Table: elastic constant C13, elastic constant C12 and Poisson's ratio for crystals of space group I-4m2

Here we have 17 crystals of space group I-4m2. For each one the table gives the elastic constant C13, elastic constant C12 and Poisson's ratio. These are calculated values, from MACE-MPA-0 runs in MACE.

| crystal | C13 (GPa) | C12 (GPa) | Poisson's ratio |
|---|---|---|---|
| MgScSe2I | 33 | 24 | 0.3465 |
| Mg3Te2Se | 34 | 22 | 0.3441 |
| Mg3Hg2Se5 | 35 | 22 | 0.3331 |
| SrTiNiAs2 | 46 | 47 | 0.3145 |
| In3SbP2 | 46 | 32 | 0.3226 |
| In5As4P | 47 | 28 | 0.3252 |
| GaIn4As4P | 48 | 27 | 0.3168 |
| Zn3Se2S | 50 | 27 | 0.3004 |
| Ga5As4P | 53 | 30 | 0.2740 |
| GdYSi4 | 74 | 73 | 0.3213 |
| LaGdV2O8 | 81 | 39 | 0.3480 |
| TiTaO4 | 87 | 205 | 0.4221 |
| HfNbO4 | 95 | 134 | 0.3646 |
| LuCoCuP2 | 107 | 91 | 0.3039 |
| Si3GeC2 | 111 | 70 | 0.3023 |
| HfGe2SnO8 | 134 | 78 | 0.3272 |
| TaAl2Co | 135 | 185 | 0.3731 |

In this table, 4 crystals contain oxygen. Their mean elastic constant C12 is 114 GPa. The remaining crystals average 52 GPa. The elastic constant C12 and the elastic constant C13 tend to rise together in this table. A crystal with a higher elastic constant C12 will most often have a higher elastic constant C13. A few may break the pattern.

Not every pair follows the trend. For TiTaO4 the elastic constant C12 is 205 GPa and the elastic constant C13 is 87 GPa. For HfGe2SnO8 they are 78 GPa and 134 GPa. So TiTaO4 has the higher elastic constant C12, but its elastic constant C13 is lower. Look also at SrTiNiAs2 and Zn3Se2S. Here SrTiNiAs2 has the higher elastic constant C12 of the two, with 47 GPa against 27 GPa. Still, its elastic constant C13 of 46 GPa is lower than the 50 GPa found for Zn3Se2S.